So we have 15 crystals that contain potassium. For each, the table shows the band gap and volume per atom, calculated with r2SCAN. The code was GPAW 26.7.0.

```json
[
  {"crystal": "KIn9Co2", "structure": "P6/mmm", "band gap (eV)": 0.0, "volume per atom (Å³)": 23.328},
  {"crystal": "KS", "structure": "P6_3/mmc", "band gap (eV)": 0.0, "volume per atom (Å³)": 40.462},
  {"crystal": "KYNb2O6", "structure": "I-42m", "band gap (eV)": 0.0, "volume per atom (Å³)": 12.469},
  {"crystal": "KP2", "structure": "cubic Laves", "band gap (eV)": 0.0, "volume per atom (Å³)": 20.099},
  {"crystal": "KAg2PS4", "structure": "I-42m", "band gap (eV)": 1.5, "volume per atom (Å³)": 22.659},
  {"crystal": "K3IO", "structure": "Pm-3m", "band gap (eV)": 1.6, "volume per atom (Å³)": 29.658},
  {"crystal": "K2InAgF6", "structure": "Fm-3m", "band gap (eV)": 2.1, "volume per atom (Å³)": 17.147},
  {"crystal": "K2TaNbO6", "structure": "Fm-3m", "band gap (eV)": 2.3, "volume per atom (Å³)": 12.687},
  {"crystal": "KAgBr2", "structure": "P-3m1", "band gap (eV)": 2.8, "volume per atom (Å³)": 29.276},
  {"crystal": "RbK2SbCl6", "structure": "Fm-3m", "band gap (eV)": 3.6, "volume per atom (Å³)": 36.627},
  {"crystal": "KBrF4", "structure": "I4/mcm", "band gap (eV)": 3.7, "volume per atom (Å³)": 17.569},
  {"crystal": "CsKI2", "structure": "P-3m1", "band gap (eV)": 4.4, "volume per atom (Å³)": 51.384},
  {"crystal": "K2MgC2O6", "structure": "R-3m", "band gap (eV)": 4.9, "volume per atom (Å³)": 11.960},
  {"crystal": "KBaF3", "structure": "cubic perovskite", "band gap (eV)": 5.3, "volume per atom (Å³)": 20.086},
  {"crystal": "KClO3", "structure": "R3m", "band gap (eV)": 5.4, "volume per atom (Å³)": 16.074}
]
```

For the volume per atom, the two ends are CsKI2 at 51.384 Å³ and K2MgC2O6 at 11.960 Å³. What about the volume per atom and the band gap? In this table I don't see a clear link between them. Now group them. Crystals that contain oxygen: 5 of them, mean volume per atom 16.570 Å³. All the others: mean volume per atom 27.864 Å³.

Keep this in mind: some of these crystals exist only on paper. Calculations of this kind do not show which ones can be made.